### Silicon vacancies compared by outward shift of the neighbours, defect formation energy and density of states near the Fermi level

For each of 17 silicon vacancies the table gives outward shift of the neighbours, defect formation energy and density of states near the Fermi level from r2SCAN calculations run in the unnamed plane-wave code.

```
crystal     crystal structure                                                      defect  mean outward shift of neighbours (Å)  defect formation energy (eV)  DOS within 0.4 eV of the Fermi level (states/eV per atom)
BaSc4Si3               P4/mmm                  Si vacancy (5-fold site), cell of 31 atoms                                 0.101                         2.705                                                       0.70
Sc4Ir7Si6               Im-3m                                Si vacancy, cell of 33 atoms                                 0.035                         3.680                                                       0.48
Hf2Ni2Si3                Cmcm                  Si vacancy (6-fold site), cell of 27 atoms                                 0.005                         3.300                                                       0.42
MoSiC2                   P3m1                  Si vacancy (site 1 of 2), cell of 31 atoms                                 0.197                         5.522                                                       0.40
Co3NiSi8                 Cmmm        Si vacancy (next to 3 Co and 1 Ni), cell of 23 atoms                                -0.007                         2.556                                                       0.34
W3Si5Ge                  Fmm2   Si vacancy (next to 1 Ge, 4 Si and 5 W), cell of 26 atoms                                -0.004                         2.492                                                       0.32
Mg2Pd3Si                 R-3m                                Si vacancy, cell of 23 atoms                                 0.016                         2.432                                                       0.32
TaWSi4                   Cmmm   Si vacancy (next to 5 Si, 3 Ta and 2 W), cell of 35 atoms                                 0.007                         3.044                                                       0.32
TiTaSi4                  Amm2                  Si vacancy (site 2 of 4), cell of 29 atoms                                -0.059                        -0.673                                                       0.31
Nb2Si3C5                 Imm2                  Si vacancy (site 1 of 2), cell of 29 atoms                                 0.336                         2.578                                                       0.29
ZrTi3Si8                 Amm2  Si vacancy (next to 2 Si, 4 Ti and 2 Zr), cell of 35 atoms                                -0.063                         0.915                                                       0.29
NiPdSi2                Pmn2_1                  Si vacancy (site 2 of 2), cell of 31 atoms                                -0.005                         0.776                                                       0.26
RuSi                CsCl type                                Si vacancy, cell of 31 atoms                                 0.058                        -0.404                                                       0.24
Si4Sn3C3                  R3m                 Si vacancy (next to 3 Si), cell of 29 atoms                                -0.472                         1.263                                                       0.21
NiPtSi2                    Pm  Si vacancy (next to 2 Ni, 4 Pt and 4 Si), cell of 23 atoms                                -0.035                         0.629                                                       0.21
Si4GeC                   P3m1        Si vacancy (next to 1 Ge and 3 Si), cell of 23 atoms                                -0.280                         2.420                                                       0.20
Si5Ge3SnC3                 Cm                  Si vacancy (site 1 of 5), cell of 23 atoms                                 0.173                         2.352                                                       0.15
```

A higher density of states near the Fermi level generally goes with a higher defect formation energy here, though not in every case. Not every pair fits. Although the density of states near the Fermi level of the Si vacancy in TiTaSi4 is higher than that of the Si vacancy in Si4GeC (0.31 states/eV per atom, 0.20 states/eV per atom), its defect formation energy, -0.673 eV, is lower than the 2.420 eV of the Si vacancy in Si4GeC. The defect formation energy is highest for the Si vacancy in MoSiC2 (5.522 eV) and lowest for the Si vacancy in TiTaSi4 (-0.673 eV).

The defects are neutral, and their energies are for atoms exchanged with the pure elements.